**Results for films that contain copper: net spin moment per atom, surface energy, mean nearest-neighbour distance and density of states near the Fermi level**

In the unnamed code, we ran PBE calculations on 6 films that contain copper. The table holds the resulting net spin moment per atom, surface energy, mean nearest-neighbour distance and density of states near the Fermi level.

```
crystal        crystal structure   film  net moment per atom (μB)  surface energy (J/m²)  mean nearest-neighbour distance (Å)  DOS within 0.2 eV of the Fermi level (states/eV per atom)
Co9Cu(010)                  Amm2  6.3 Å                     1.617                    2.6                                 2.42                                                        1.1
CoCu3(110)                 Fm-3m  4.1 Å                     0.426                    1.5                                 2.44                                                        1.0
Ni2Cu3(10-11)               R-3m  8.7 Å                     0.131                    1.9                                 2.46                                                        0.9
MnCuAs(010)                 Pnma  7.4 Å                     1.208                    0.8                                 2.43                                                        0.6
CoCu2O3(100)                Pmmn  5.7 Å                     0.406                    0.5                                 1.79                                                        0.7
CoCu(11-20)              WC type  7.5 Å                     0.863                    1.9                                 2.40                                                        1.1
```

In most cases, the crystals whose density of states near the Fermi level is higher are also those whose surface energy is higher. CoCu3(110) and Ni2Cu3(10-11) go against this tendency. The density of states near the Fermi level is 1.0 states/eV per atom for CoCu3(110) and 0.9 states/eV per atom for Ni2Cu3(10-11), so it is higher for CoCu3(110), but the surface energy of CoCu3(110) is lower: 1.5 J/m² compared with 1.9 J/m².